Calculated lattice parameter a and lattice parameter b for crystals of space group Pmmn that contain carbon

Calculated lattice parameter a and lattice parameter b of 7 crystals of space group Pmmn that contain carbon (PBE, GPAW).

| crystal | a (Å) | b (Å) |
|---|---|---|
| Zr2SiC | 3.3039 | 5.15 |
| Hf2SiC | 3.2616 | 5.12 |
| Hf2CN | 3.2604 | 4.59 |
| HfTiC2 | 3.1867 | 4.53 |
| Nb2SiC | 3.1235 | 4.77 |
| Ti2SiC | 2.9974 | 4.83 |
| RuC2 | 2.5400 | 4.27 |

A larger lattice parameter b tends to go with a larger lattice parameter a, with some exceptions. Ti2SiC is an exception: its lattice parameter b is larger than that of Hf2CN (4.83 Å against 4.59 Å), yet its lattice parameter a is smaller (2.9974 Å against 3.2604 Å). Averaged over the 3 crystals that contain hafnium, the lattice parameter a is 3.2362 Å. Over the others it is 2.9912 Å.